Crystals of four elements, formation energy and minimum direct gap

For each of 10 crystals of four elements, the formation energy and minimum direct gap were calculated with r2SCAN, using the unnamed code, and are entered in the table.

| crystal | formation energy (eV/atom) | minimum direct gap (eV) |
|---|---|---|
| ZnCu2SiSe4 (I-4) | -0.492 | 1.1 |
| Al2Cu2TeS3 (C2) | -0.805 | 1.6 |
| Sc2GeTe2S2 (I-4m2) | -1.153 | 0.6 |
| Y2ScInN4 (R-3m) | -1.487 | 1.9 |
| CaCdBiF (P4/nmm) | -1.769 | 0.7 |
| ScZnTlO4 (R3m) | -2.055 | 1.4 |
| Li2WSnO6 (P4/m) | -2.077 | 3.2 |
| Zr2TiSiO8 (Cmm2) | -3.291 | 2.6 |
| KLaTi2O6 (Pmm2) | -3.354 | 2.6 |
| Ba3HfTi2O9 (P-3m1) | -3.485 | 2.7 |

On the whole, crystals with a higher formation energy have a smaller minimum direct gap, though not without exception. The trend fails for Al2Cu2TeS3 and CaCdBiF. Although the formation energy of Al2Cu2TeS3 is higher (-0.805 eV/atom, against -1.769 eV/atom), its minimum direct gap is larger, at 1.6 eV against 0.7 eV.